We calculated the formation energy and net spin moment per atom of 8 crystals of space group I4mm. The method was PBE. The calculations ran in Quantum ESPRESSO. Note the difference between the columns. The mean atomic mass follows from the formula, not from the calculations.

```
crystal,formation energy (eV/atom),net moment per atom (μB),mean atomic mass (u)
Au6Pt6WMo3,0.2357,0.5,176.5
Ba2Mn2BiSb3,-0.4975,0.0,119.8
HfMoPb3O7,-1.8133,0.1,84.0
SrCo2SeC,-0.2645,0.1,59.3
Sr3HfMoO7,-2.8262,0.0,54.1
Sr3FeTeO7,-1.9740,0.4,46.5
Nb2VCN2,-0.8380,0.2,46.1
Sr3VMoO7,-2.6164,0.1,43.5
```

No crystal in the table has a formation energy above that of Au6Pt6WMo3, which is 0.2357 eV/atom. No crystal has one below that of Sr3HfMoO7, which is -2.8262 eV/atom. As a rule, a higher formation energy goes with a higher mean atomic mass in this table. Not every pair follows the trend. For Nb2VCN2, the formation energy is -0.8380 eV/atom and the mean atomic mass is 46.1 u. For Sr3HfMoO7, they are -2.8262 eV/atom and 54.1 u. So Nb2VCN2 has the higher formation energy but the lower mean atomic mass. The mean formation energy is -2.3075 eV/atom for the 4 crystals that contain oxygen. It is -0.3411 eV/atom for the others.